### Calculated mean nearest-neighbour distance and band gap of films with (11-20) faces

Consider the following 7 films with (11-20) faces. Their mean nearest-neighbour distance and band gap were calculated using GPAW at the PBE level, and the results are given in the table.

| crystal | crystal structure | film | mean nearest-neighbour distance (Å) | band gap (eV) |
|---|---|---|---|---|
| Rb6AsP(11-20) | P-6m2 | 9.2 Å | 3.448 | 0.000 |
| GaSe(11-20) | NiAs type | 9.6 Å | 2.693 | 0.000 |
| ZnCdSe2(11-20) | P3m1 | 6.3 Å | 2.484 | 1.887 |
| Ga3AlAs4(11-20) | P3m1 | 4.1 Å | 2.433 | 1.877 |
| LiCrSeS(11-20) | R3m | 5.4 Å | 2.380 | 0.000 |
| HfMoC(11-20) | P3m1 | 7.8 Å | 2.106 | 0.000 |
| InAlN2(11-20) | P3m1 | 5.0 Å | 1.918 | 0.662 |

The band gap does not follow the mean nearest-neighbour distance in any obvious way here. Of all the crystals listed, Rb6AsP(11-20) has the largest mean nearest-neighbour distance (3.448 Å) and InAlN2(11-20) the smallest (1.918 Å).